For 10 crystals of space group P-4m2, the density of states near the Fermi level, degree of spin polarisation near the Fermi level and net spin moment per atom below were calculated with PBE in VASP. Structures: relaxed with PBEsol before the calculations reported here.

| crystal | DOS within 0.2 eV of the Fermi level (states/eV per atom) | degree of spin polarisation (%) | net moment per atom (μB) |
|---|---|---|---|
| Mn3In2Re3C2 | 0.8 | 15 | 0.65 |
| Co2Ni3Ru3 | 1.5 | 21 | 0.45 |
| Fe2Co3Pt3 | 0.8 | 47 | 1.48 |
| Fe3Co2Ni3 | 0.7 | 53 | 1.58 |
| Fe2Co3Ni3 | 0.7 | 57 | 1.48 |
| Fe2Co3Pd3 | 0.7 | 63 | 1.47 |
| RbVCuN2 | 0.4 | 63 | 0.19 |
| NbFeCo3Cu3 | 0.6 | 64 | 0.56 |
| RbCrCuN2 | 0.3 | 76 | 0.40 |
| TiTaO4 | 0.7 | 83 | 0.15 |

- Of these, Co2Ni3Ru3 has the highest density of states near the Fermi level (1.5 states/eV per atom) and RbCrCuN2 the lowest density of states near the Fermi level (0.3 states/eV per atom).
- Crystals with a higher degree of spin polarisation near the Fermi level mostly have a lower density of states near the Fermi level.
- TiTaO4 and RbVCuN2 go against it. Although the degree of spin polarisation near the Fermi level of TiTaO4 (83 %) is higher than that of RbVCuN2 (63 %), its density of states near the Fermi level (0.7 states/eV per atom) is higher than the 0.4 states/eV per atom of RbVCuN2.
- Averaged over the 3 crystals that contain copper, the density of states near the Fermi level is 0.4 states/eV per atom, against 0.8 states/eV per atom for the others.